### Computed degree of spin polarisation near the Fermi level, maximum atomic spin moment and density of states near the Fermi level for crystals of three elements

In this section I turn to 10 crystals of three elements. Their degree of spin polarisation near the Fermi level, maximum atomic spin moment and density of states near the Fermi level, as listed below, come from calculations with PBE that I carried out in CP2K. Before these calculations, I relaxed the structures with a different method, PBEsol.

| crystal | degree of spin polarisation (%) | max. spin moment of an atom (μB) | DOS within 0.2 eV of the Fermi level (states/eV per atom) |
|---|---|---|---|
| Rb3TiF6 (I4/mmm) | 99 | 1.030 | 0.57 |
| CoMoGe (P-62m) | 19 | 0.898 | 0.87 |
| CrSiPb (C2) | 10 | 2.659 | 0.68 |
| SrCo2As2 (I4/mmm) | 28 | 0.485 | 0.66 |
| Mn3AlPt4 (Im-3m) | 28 | 4.200 | 0.52 |
| In2CoNi (P4/mmm) | 1 | 0.771 | 0.46 |
| Mn3FeSi4 (R3) | 57 | 0.959 | 0.65 |
| MnCr3Si4 (R3) | 10 | 1.497 | 0.72 |
| Fe3Mo3Sn2 (R-3m) | 9 | 2.386 | 0.70 |
| Co2NiIr (P-6m2) | 31 | 1.737 | 1.16 |

No crystal in the table exceeds Mn3AlPt4 in maximum atomic spin moment (4.200 μB), and none falls below SrCo2As2 (0.485 μB). The density of states near the Fermi level gives little indication of the maximum atomic spin moment here. The two do not appear to be related in any clear way. Among the crystals that contain cobalt, of which there are 4, the maximum atomic spin moment averages 0.973 μB, while among the rest it averages 2.122 μB.